The table lists the effective electron mass, density, band gap and mean nearest-neighbour distance of 7 crystals that contain carbon. All values were calculated with PBE in CP2K 2026.2.

| crystal | structure | electron mass (mₑ) | density (g/cm³) | band gap (eV) | mean nearest-neighbour distance (Å) |
|---|---|---|---|---|---|
| GeC2O6 | C222 | 0.695 | 3.29 | 3.877 | 1.44 |
| Si3C2O10 | C2 | 0.651 | 1.94 | 5.735 | 1.49 |
| Si5SnC6 | P31m | 0.371 | 4.04 | 2.647 | 1.92 |
| Si5GeC6 | P31m | 0.349 | 3.66 | 2.582 | 1.90 |
| Si7SnC8 | F-43m | 0.344 | 3.83 | 1.462 | 1.91 |
| CsK3Pt2C4 | P3m1 | 0.303 | 4.33 | 1.007 | 2.17 |
| TaBC2 | P6_3mc | 0.095 | 8.51 | 0.308 | 1.78 |

The effective electron mass is largest for GeC2O6 and smallest for TaBC2. The values are 0.695 mₑ and 0.095 mₑ. The table shows a trend. Where the effective electron mass is larger, the band gap is mostly larger. GeC2O6 is an exception. Its effective electron mass is larger than that of Si3C2O10 (0.695 mₑ against 0.651 mₑ). Yet its band gap is smaller: 3.877 eV against 5.735 eV.